This table holds calculated defect formation energy, outward shift of the neighbours and maximum shift of a host atom for 10 carbon vacancies. The calculations used PET-OMat-S and were run in UPET 0.3.1.

```
crystal	crystal structure	defect	defect formation energy (eV)	mean outward shift of neighbours (Å)	max. shift of a host atom (Å)
BaPd2TeC	P4mm	C vacancy, cell of 29 atoms	-2.19	0.068	0.44
Si4GeSnC4	P3m1	C vacancy (site 1 of 4), cell of 29 atoms	-1.12	-0.253	1.33
HfC	rock salt	C vacancy, cell of 31 atoms	-0.76	0.088	0.09
Si3Ge3SnC	Pmm2	C vacancy, cell of 31 atoms	-0.11	-0.118	0.75
TiTa2Nb2C5	Cm	C vacancy (site 1 of 5), cell of 29 atoms	0.28	0.099	0.13
Si7C	P-4m2	C vacancy, cell of 31 atoms	0.78	0.005	0.32
Nb2CN	Imm2	C vacancy, cell of 31 atoms	1.79	0.023	0.03
Hf4CN3	Pm-3m	C vacancy, cell of 31 atoms	1.91	0.067	0.07
Ti8C5	R-3m	C vacancy (site 1 of 3), cell of 25 atoms	2.66	0.052	0.06
Ta2C	CdI2 type	C vacancy, cell of 26 atoms	2.82	0.051	0.05
```

Where the defect formation energy is higher, the maximum shift of a host atom is mostly smaller. An exception to this is the C vacancy in Si7C. Its defect formation energy (0.78 eV) is higher than that of the C vacancy in HfC (−0.76 eV), yet its maximum shift of a host atom (0.32 Å) is larger than the 0.09 Å of the C vacancy in HfC. The C vacancy in Ti8C5 and the C vacancy in Nb2CN likewise do not follow the tendency. With 2.66 eV against 1.79 eV, the C vacancy in Ti8C5 has the higher defect formation energy, while its maximum shift of a host atom, 0.06 Å, is larger than the 0.03 Å of the C vacancy in Nb2CN. The mean maximum shift of a host atom is 0.80 Å for the 3 crystals that contain silicon and 0.12 Å for all other crystals in the table. The maximum shift of a host atom is largest for the C vacancy in Si4GeSnC4 (1.33 Å) and smallest for the C vacancy in Nb2CN (0.03 Å).